### Outward shift of the neighbours, maximum shift of a host atom and defect formation energy of gallium vacancies in crystals that contain phosphorus

In this experiment 14 gallium vacancies in crystals that contain phosphorus were calculated with PBE in VASP, and their outward shift of the neighbours, maximum shift of a host atom and defect formation energy are set out below.

| crystal | crystal structure | defect | mean outward shift of neighbours (Å) | max. shift of a host atom (Å) | defect formation energy (eV) |
|---|---|---|---|---|---|
| GaAlP2 | Cm | Ga vacancy (site 2 of 2), cell of 31 atoms | 0.00 | 0.083 | 4.24 |
| Ga4InP5 | Imm2 | Ga vacancy (site 1 of 2), cell of 29 atoms | -0.16 | 0.280 | 4.22 |
| AlGa2P3 | P3m1 | Ga vacancy (site 1 of 2), cell of 23 atoms | -0.05 | 0.054 | 4.18 |
| Ga5As3P2 | I-4m2 | Ga vacancy (next to 4 P), cell of 29 atoms | -0.06 | 0.127 | 4.12 |
| Al2GaAs2P | Imm2 | Ga vacancy, cell of 29 atoms | -0.07 | 0.146 | 4.11 |
| Ga4AsP3 | P-43m | Ga vacancy, cell of 31 atoms | -0.12 | 0.304 | 4.00 |
| Al2Ga5As5P2 | R3m | Ga vacancy (site 5 of 5), cell of 41 atoms | -0.08 | 0.273 | 3.93 |
| Al2Ga2BP5 | R3m | Ga vacancy (site 1 of 2), cell of 29 atoms | -0.24 | 0.273 | 3.92 |
| GaInAsP | R3m | Ga vacancy, cell of 27 atoms | -0.20 | 0.282 | 3.64 |
| Ga2In3As4P | R3m | Ga vacancy (site 1 of 2), cell of 29 atoms | -0.20 | 0.575 | 3.16 |
| AlGaPN | P3m1 | Ga vacancy, cell of 35 atoms | 0.27 | 0.453 | 2.96 |
| Al5Ga3Sb4P4 | R3m | Ga vacancy (site 2 of 3), cell of 47 atoms | -0.35 | 0.427 | 1.63 |
| AlGaSbP | R3m | Ga vacancy, cell of 27 atoms | -0.34 | 0.446 | 1.56 |
| Ga3BiP2 | I-4m2 | Ga vacancy (next to 2 Bi and 2 P), cell of 29 atoms | -0.28 | 0.484 | 0.80 |

The Ga vacancy in AlGaPN shows the largest outward shift of the neighbours in the table (0.27 Å), the Ga vacancy in Al5Ga3Sb4P4 the smallest (-0.35 Å). Sorting the table by defect formation energy shows the outward shift of the neighbours increasing for the most part. A departure from this is found for the Ga vacancy in Ga4InP5 and the Ga vacancy in AlGaPN. Although the defect formation energy of the Ga vacancy in Ga4InP5 is higher (4.22 eV versus 2.96 eV), its outward shift of the neighbours is smaller (-0.16 Å versus 0.27 Å). The defects considered carry no charge. Their energies are stated for atoms exchanged with the pure elements.